Crystals of space group I-4m2: formation energy and mean nearest-neighbour distance

For 11 crystals of space group I-4m2, the formation energy and mean nearest-neighbour distance listed here come from calculations with PET-OMat-S, carried out in UPET. The mean atomic mass listed in the table is not a result of the calculations. It follows directly from the chemical formula.

```json
[
  {"crystal": "GeBi2Te2S2", "formation energy (eV/atom)": -0.070, "mean nearest-neighbour distance (Å)": 2.85, "mean atomic mass (u)": 115.7},
  {"crystal": "AlIn2Sb2As", "formation energy (eV/atom)": -0.153, "mean nearest-neighbour distance (Å)": 2.71, "mean atomic mass (u)": 95.8},
  {"crystal": "Cd5SeS4", "formation energy (eV/atom)": -0.640, "mean nearest-neighbour distance (Å)": 2.59, "mean atomic mass (u)": 76.9},
  {"crystal": "AlSb", "formation energy (eV/atom)": 0.090, "mean nearest-neighbour distance (Å)": 2.88, "mean atomic mass (u)": 74.4},
  {"crystal": "Ga3In2P5", "formation energy (eV/atom)": -0.324, "mean nearest-neighbour distance (Å)": 2.45, "mean atomic mass (u)": 59.4},
  {"crystal": "Al3Sb2N", "formation energy (eV/atom)": -0.121, "mean nearest-neighbour distance (Å)": 2.34, "mean atomic mass (u)": 56.4},
  {"crystal": "Mg5Te2S3", "formation energy (eV/atom)": -1.166, "mean nearest-neighbour distance (Å)": 2.58, "mean atomic mass (u)": 47.3},
  {"crystal": "Ga3As2N5", "formation energy (eV/atom)": 0.234, "mean nearest-neighbour distance (Å)": 2.03, "mean atomic mass (u)": 42.9},
  {"crystal": "Al2Ga3N5", "formation energy (eV/atom)": -0.885, "mean nearest-neighbour distance (Å)": 1.93, "mean atomic mass (u)": 33.3},
  {"crystal": "Si4C", "formation energy (eV/atom)": 0.226, "mean nearest-neighbour distance (Å)": 2.13, "mean atomic mass (u)": 24.9},
  {"crystal": "Sc2H2C", "formation energy (eV/atom)": -0.271, "mean nearest-neighbour distance (Å)": 2.04, "mean atomic mass (u)": 20.8}
]
```

Broadly speaking, a higher mean atomic mass goes hand in hand with a larger mean nearest-neighbour distance in this table. The comparison between AlIn2Sb2As and AlSb breaks the pattern. The mean atomic mass is 95.8 u for AlIn2Sb2As and 74.4 u for AlSb, but the mean nearest-neighbour distance of AlIn2Sb2As, 2.71 Å, is smaller than the 2.88 Å found for AlSb. Al2Ga3N5 has the smallest mean nearest-neighbour distance in the table (1.93 Å), and AlSb the largest (2.88 Å).